The unnamed code was used with PBEsol for all entries. The table holds phonon-limited resistivity at 300 K, formation energy and lattice parameter c. It covers 11 crystals of space group P4/nmm that contain carbon.

| crystal | resistivity from phonons at 300 K (μΩ cm) | formation energy (eV/atom) | c (Å) |
|---|---|---|---|
| ZrHfC2 | 16.36 | −0.9686 | 9.28 |
| HfTiC2 | 20.36 | −0.9112 | 8.89 |
| ZrTiC2 | 22.78 | −0.8518 | 8.95 |
| HfNbC2 | 34.66 | −0.8169 | 9.03 |
| ZrTaC2 | 22.17 | −0.8150 | 9.09 |
| ZrNbC2 | 32.49 | −0.7735 | 9.09 |
| TaNbC2 | 17.76 | −0.6645 | 8.90 |
| LuNiBC | 16.92 | −0.5953 | 7.46 |
| YNiBC | 15.77 | −0.5688 | 7.50 |
| NbWC | 24.59 | −0.3970 | 7.62 |
| LaRuC | 70.52 | −0.0453 | 8.20 |

- A larger lattice parameter c mostly goes with a lower formation energy. The link is not strict.
- Not every pair fits. ZrNbC2 has the larger lattice parameter c, 9.09 Å compared with 8.89 Å for HfTiC2. Its formation energy, −0.7735 eV/atom, is higher than the −0.9112 eV/atom of HfTiC2.
- Averages help here. The 3 crystals that contain hafnium reach a mean formation energy of −0.8989 eV/atom. The rest give a mean of −0.5889 eV/atom.
- LaRuC has the highest formation energy in the table, at −0.0453 eV/atom. ZrHfC2 has the lowest, at −0.9686 eV/atom.